I used VASP with r2SCAN to calculate the band gaps of the 8 crystals that contain aluminium in this table. Before these calculations I had relaxed all crystal structures with PBEsol. Unlike the other columns, the mean atomic mass follows directly from the formula. Calculations of this kind leave open whether all these crystals can be made. Some of them exist only on paper.

| crystal | structure | mean atomic mass (u) | band gap (eV) |
|---|---|---|---|
| Al2Ga2Sb3N | Pm | 72 | 0.00 |
| TiAl4Ag2Mo | P4/mmm | 58 | 0.00 |
| Al2Cu2Ag | R3m | 58 | 0.00 |
| Sr2TaAlS6 | C2/m | 58 | 0.95 |
| Al2Ga2As3P | R3m | 56 | 1.55 |
| CsAlMo2O8 | P-3m1 | 40 | 4.33 |
| AlGa4N5 | R-3m | 38 | 1.69 |
| Al2GaP3 | P3m1 | 36 | 1.87 |

As a rule in this table, a higher mean atomic mass goes together with a smaller band gap. CsAlMo2O8 and AlGa4N5 go against this. CsAlMo2O8 has the higher mean atomic mass of the two, 40 u compared with 38 u, but its band gap, 4.33 eV, is larger than the 1.69 eV of AlGa4N5.